**Table of maximum atomic orbital moment and net spin moment per atom for crystals that contain copper**

In this exercise we work with 19 crystals that contain copper, whose maximum atomic orbital moment and net spin moment per atom were computed at the PBEsol+SOC level in VASP. The crystal structures used here had previously been relaxed with r2SCAN. Only the mean atomic mass was obtained without calculation, simply from the formula.

```
crystal      structure  mean atomic mass (u)  max. orbital moment of an atom (μB)  net moment per atom (μB)
MnCuO2          I4_122                    38                                0.014                       0.9
MnCuAgSnSe4        I-4                    83                                0.016                       0.6
KMnCuCl6          P312                    41                                0.052                       0.3
Sr4MnCuO6         C2/m                    47                                0.015                       0.3
VCu8            I4/mmm                    62                                0.019                       0.3
NiCuO2            R-3m                    39                                0.061                       0.2
Ti4Al3CoCu8     P4/mmm                    52                                0.106                       0.2
CuGeO3             R-3                    37                                0.081                       0.2
V3Cu             Pm-3n                    54                                0.009                       0.2
NiCu2SnS4          I-4                    54                                0.100                       0.1
CoCu7            P-6m2                    63                                0.104                       0.1
Ta2CuO6       P4_2/mnm                    58                                0.067                       0.1
Ta2CuO6        P-42_1m                    58                                0.102                       0.1
ZnCuGe2O6           R3                    37                                0.085                       0.1
TiCu7            Fm-3m                    62                                0.005                       0.1
SrCuO2            Cmcm                    46                                0.020                       0.1
BaCu3O4           Cmmm                    49                                0.011                       0.1
Ti3Cu4          I4/mmm                    57                                0.003                       0.1
AlNiCu3             Cm                    55                                0.015                       0.0
```

Reading down the column, Ti4Al3CoCu8 has the largest maximum atomic orbital moment, 0.106 μB, and Ti3Cu4 the smallest, 0.003 μB. Within this table, net spin moment per atom and maximum atomic orbital moment show no clear relation.